**Results for crystals that contain niobium: volume per atom, formation energy and density**

Here the calculated volume per atom, formation energy and density are shown for 16 crystals that contain niobium. The values come from rSCAN calculations carried out in VASP. No calculation is involved in the mean atomic mass, which is obtained from the formula.

```
crystal	volume per atom (Å³)	formation energy (eV/atom)	density (g/cm³)	mean atomic mass (u)
NbAl5 (P6_322)	16.01	-0.237	3.939	38.0
KNbO3 (cubic perovskite)	13.05	-2.694	4.582	36.0
Sr2TiNbO6 (P4/mmm)	12.73	-3.274	5.374	41.2
Ba2ScNbO6 (P4/mmm)	14.15	-3.355	5.967	50.9
Zr2NbO6 (P-3m1)	10.71	-3.362	6.400	41.3
Sr2HfNbO6 (P4/mmm)	13.62	-3.363	6.616	54.3
TiNbN2 (Pmm2)	10.27	-1.489	6.823	42.2
Nb2SnPb3O9 (Pm)	15.54	-2.094	7.625	71.3
Nb2GeC (P6_3/mmc)	14.46	-0.599	7.764	67.6
Hf3Nb2O10 (I4/mmm)	10.56	-3.295	9.238	58.8
NbRu (CsCl type)	15.73	-0.164	10.235	97.0
TaNb2N3 (R32)	10.96	-1.310	10.326	68.1
Ta2NbGe3 (P-3m1)	17.95	0.000	10.371	112.1
NbWSb2 (P-6m2)	20.41	0.238	10.583	130.1
HfNbN2 (P-6m2)	11.02	-1.638	11.281	74.9
NbRhIr2 (P4/mmm)	14.73	-0.655	16.351	145.1
```

- Looking at the volume per atom column, NbWSb2 comes out on top with 20.41 Å³ and TiNbN2 at the bottom with 10.27 Å³.
- As a general tendency, the volume per atom and the formation energy rise together: crystals whose volume per atom is larger usually have a higher formation energy.
- TiNbN2 and Sr2HfNbO6 are one counterexample. The volume per atom of Sr2HfNbO6 (13.62 Å³) is larger than that of TiNbN2 (10.27 Å³), but the formation energy of Sr2HfNbO6 (-3.363 eV/atom) is lower than that of TiNbN2 (-1.489 eV/atom).
- For Nb2SnPb3O9 the volume per atom is 15.54 Å³, and for NbRu it is 15.73 Å³, which is almost the same. The formation energy, on the other hand, is -2.094 eV/atom for Nb2SnPb3O9 and -0.164 eV/atom for NbRu.